## Minimum optical phonon frequency and formation energy of crystals of space group Imm2 that contain sulfur

For 16 crystals of space group Imm2 that contain sulfur I calculated minimum optical phonon frequency and formation energy with MACE-MPA-0. The runs were done in MACE, and the results are in the table.

```
crystal     min. optical phonon at Γ (cm⁻¹)  formation energy (eV/atom)
NaGaCuS3                             -197.2                      -0.340
Mg5TeSeS3                              47.4                      -1.260
Mg2CdSe2S                              55.0                      -1.079
Ge3SnSe2S2                           -115.6                      -0.259
Ge2SeS3                                77.1                      -0.169
Mn2HgSe2S                              29.8                      -0.362
Zn5TeSe2S2                             41.1                      -0.682
MgPb2SeS2                            -131.7                      -0.758
TaNbCS                                 93.7                      -0.541
Zn2Hg2SnS5                             27.9                      -0.399
Zn7SeS6                                46.0                      -0.799
Zn2CdTeS2                              39.0                      -0.614
Cd3TeSeS                               35.0                      -0.571
Sr2PtS2O2                             -88.0                      -1.466
HfPtSe2S2                              38.0                      -0.804
Zn2Hg2PbS5                             19.8                      -0.424
```

Minimum optical phonon frequency and formation energy show no clear relation in this table. Negative entries in the phonon table are imaginary frequencies, printed with a minus sign by convention. They mean the structure is not stable in this form.